**Mean nearest-neighbour distance and density of states near the Fermi level of crystals that contain ruthenium**

For 9 crystals that contain ruthenium, the mean nearest-neighbour distance and density of states near the Fermi level are given in the following table. The values were obtained from calculations with optB88-vdW in SIESTA 5.4.2. The column of mean atomic mass was not produced by the calculations. It is simply worked out from the formula.

```
crystal     structure  mean nearest-neighbour distance (Å)  DOS within 0.2 eV of the Fermi level (states/eV per atom)  mean atomic mass (u)
AgRu        CsCl type                                 2.74                                                        1.7                104.47
AlNiIrRu          R3m                                 2.48                                                        1.2                 94.74
Fe7Ru           P-6m2                                 2.43                                                        1.2                 61.50
RhRu2            C2/c                                 2.67                                                        0.9                101.68
IrRu2            C2/c                                 2.68                                                        0.9                131.45
BaCaRu2O6       I-42m                                 2.13                                                        0.5                 47.55
NiRu3Si3Ge         Pm                                 2.42                                                        0.4                 64.85
BaRu2As2       I4/mmm                                 2.67                                                        0.4                 97.86
HfRuB           P-62m                                 2.42                                                        0.3                 96.79
```

The smallest mean nearest-neighbour distance in this set, 2.13 Å, belongs to BaCaRu2O6, and the largest mean nearest-neighbour distance, 2.74 Å, belongs to AgRu. In general, the mean nearest-neighbour distance tends to be larger where the mean atomic mass is higher. This is a tendency, not a strict rule. Not all crystals follow the trend, as HfRuB and Fe7Ru show. The mean atomic mass is higher for HfRuB (96.79 u versus 61.50 u), but the mean nearest-neighbour distance of HfRuB, 2.42 Å, is smaller than that of Fe7Ru, 2.43 Å.